A table of density and degree of spin polarisation near the Fermi level for crystals that contain gallium

Using PBE in the unnamed plane-wave code, we calculated the density and degree of spin polarisation near the Fermi level of 11 crystals that contain gallium, and the results are listed below.

| crystal | structure | density (g/cm³) | degree of spin polarisation (%) |
|---|---|---|---|
| Mn3GaP | Pm-3m | 5.23 | 27.1 |
| GaInCuO4 | R3m | 6.16 | 88.7 |
| Pr3GaC | Pm-3m | 6.86 | 83.5 |
| V3Ga2Fe3N2 | P-4m2 | 7.08 | 31.1 |
| V3Ga2Co3N2 | P-4m2 | 7.31 | 13.5 |
| Mn3GaC | Pm-3m | 7.42 | 40.0 |
| ErGa5Co | P4/mmm | 7.88 | 63.3 |
| GaFe3 | Cu3Au type | 8.06 | 34.5 |
| GaFe3 | Fm-3m | 8.25 | 44.6 |
| MnGaCo2 | Heusler | 8.63 | 68.1 |
| Mn2GaTlCo4 | R-3m | 10.05 | 37.8 |

There is no obvious link between degree of spin polarisation near the Fermi level and density among these crystals. At the top end of the degree of spin polarisation near the Fermi level range sits GaInCuO4 with 88.7 %, and at the bottom end sits V3Ga2Co3N2 with 13.5 %. Calculations of this kind say nothing about whether all these crystals can be made. Some of them exist only as predictions.